## Point defects in crystals that contain carbon: calculated defect formation energy, maximum shift of a host atom and density of states near the Fermi level

This table collects r2SCAN results for the defect formation energy, maximum shift of a host atom and density of states near the Fermi level of 10 point defects in crystals that contain carbon. I performed the calculations with the unnamed plane-wave code.

| crystal | crystal structure | defect | defect formation energy (eV) | max. shift of a host atom (Å) | DOS within 0.4 eV of the Fermi level (states/eV per atom) |
|---|---|---|---|---|---|
| TiTaNb2C4 | P2/m | Ta-on-Nb antisite (site 2 of 2), cell of 32 atoms | -0.144 | 0.0 | 0.320 |
| Hf8C3N5 | C2/m | C-on-N antisite (site 3 of 3), cell of 32 atoms | 2.019 | 0.0 | 0.262 |
| CaHfNi2C2 | P-4m2 | Ca vacancy, cell of 23 atoms | 4.062 | 0.1 | 0.493 |
| Ti3CN2 | C2/m | Ti vacancy (site 2 of 4), cell of 35 atoms | 4.721 | 0.1 | 0.283 |
| Hf6Al2CN | C2/m | Al-on-Hf antisite (next to 1 C and 1 N), cell of 30 atoms | 1.726 | 0.1 | 0.489 |
| W2C | Pbcn | C interstitial, cell of 25 atoms | 1.788 | 0.2 | 0.471 |
| TaNbSi2C4 | P3m1 | Nb-on-Si antisite (site 1 of 2), cell of 32 atoms | 0.083 | 0.2 | 0.322 |
| Si4Ge3SnC2 | Cm | Si vacancy (site 3 of 4), cell of 29 atoms | 3.131 | 0.4 | 0.188 |
| Si5C3 | P3m1 | Si-on-C antisite (site 2 of 3), cell of 32 atoms | 2.329 | 0.6 | 0.129 |
| Ta5NbC3 | Cm | Nb-on-C antisite (next to 1 Nb and 5 Ta), cell of 36 atoms | 9.534 | 0.7 | 0.393 |

Sorting the crystals by maximum shift of a host atom reveals no clear pattern in the density of states near the Fermi level.

The energies I report are for neutral defects, where the exchanged atoms come from or go to the pure elements.